# Table of calculated maximum shift of a host atom, maximum gap near the Fermi level and defect formation energy for hydrogen interstitials

The following table summarizes the maximum shift of a host atom, maximum gap near the Fermi level and defect formation energy calculated for 12 hydrogen interstitials, where every calculation used PBE in VASP 6.6.1.

| crystal | crystal structure | defect | max. shift of a host atom (Å) | max. gap near the Fermi level (eV) | defect formation energy (eV) |
|---|---|---|---|---|---|
| Cs2NaYF6 | Fm-3m | H interstitial, cell of 31 atoms | 1.1 | 6.33 | 4.212 |
| Ga3InP4 | R3m | H interstitial, cell of 33 atoms | 0.6 | 0.87 | 1.816 |
| GaP | zinc blende | H interstitial, cell of 33 atoms | 0.5 | 1.04 | 1.990 |
| MgCdSeS | R3m | H interstitial, cell of 29 atoms | 0.5 | 1.59 | 1.829 |
| Al4GaAs5 | R3m | H interstitial, cell of 31 atoms | 0.5 | 1.06 | 1.716 |
| LiPdClO6 | P312 | H interstitial, cell of 28 atoms | 0.5 | 0.33 | -1.359 |
| VF2 | P4_2/mnm | H interstitial, cell of 25 atoms | 0.3 | 0.50 | 1.111 |
| MgGeN2 | R-3m | H interstitial, cell of 29 atoms | 0.3 | 2.07 | 2.536 |
| CrInH2O4 | Pm | H interstitial, cell of 33 atoms | 0.2 | 1.23 | 1.615 |
| AlIn2N3 | Cmc2_1 | H interstitial, cell of 25 atoms | 0.2 | 0.51 | 1.402 |
| Ti5SiN8 | I-4 | H interstitial, cell of 29 atoms | 0.1 | 1.07 | 0.190 |
| MgO | rock salt | H interstitial, cell of 33 atoms | 0.1 | 2.03 | 3.786 |

In general, a higher defect formation energy goes along with a larger maximum gap near the Fermi level in this set. Not all pairs follow the trend. For the H interstitial in Ga3InP4, the defect formation energy is higher than for the H interstitial in Ti5SiN8 (1.816 eV against 0.190 eV), while the maximum gap near the Fermi level of the H interstitial in Ga3InP4 (0.87 eV) is smaller than that of the H interstitial in Ti5SiN8 (1.07 eV). An additional exception appears for the H interstitial in GaP and the H interstitial in CrInH2O4, where the higher defect formation energy belongs to the H interstitial in GaP (1.990 eV, as opposed to 1.615 eV) even though the maximum gap near the Fermi level of the H interstitial in GaP is smaller (1.04 eV compared with 1.23 eV). Among the crystals in the table, the H interstitial in Cs2NaYF6 has the largest maximum gap near the Fermi level (6.33 eV), whereas the H interstitial in LiPdClO6 has the smallest (0.33 eV).

Defect energies are for neutral defects and for atoms exchanged with the pure elements.